For 11 films that contain sulfur, the table shows the surface energy and mean nearest-neighbour distance. These were obtained from PET-MAD-S 1.6 calculations in UPET 0.3.1.

```
crystal	crystal structure	film	surface energy (J/m²)	mean nearest-neighbour distance (Å)
ZnGa2S4(101)	I-42m	4.6 Å	0.6	2.1836
IrSbS(100)	Pmn2_1	5.8 Å	1.6	2.3685
HfSnS4(110)	Imma	5.1 Å	0.5	2.4373
K2S3(100)	Cmc2_1	3.7 Å	0.3	2.4546
Li2LuBiS4(010)	C2/m	7.7 Å	0.7	2.4566
MgHg2SeS2(100)	I-4m2	8.4 Å	0.3	2.4822
CdS(110)	zinc blende	14.4 Å	0.5	2.5046
CaMg2Sn2S5(100)	I4/mmm	4.0 Å	0.4	2.5285
CdPb2S3(100)	Immm	4.0 Å	0.2	2.5623
CdPbSeS(11-20)	R3m	8.3 Å	0.3	2.6092
Sn2Pb3SeS4(11-20)	R3m	8.5 Å	0.2	2.6827
```

The table shows an inverse link. A larger mean nearest-neighbour distance mostly comes with a lower surface energy. The tendency fails for CdS(110) and K2S3(100). Of the two, CdS(110) has the larger mean nearest-neighbour distance, with 2.5046 Å against 2.4546 Å. But the surface energy of CdS(110) is higher: 0.5 J/m² against 0.3 J/m².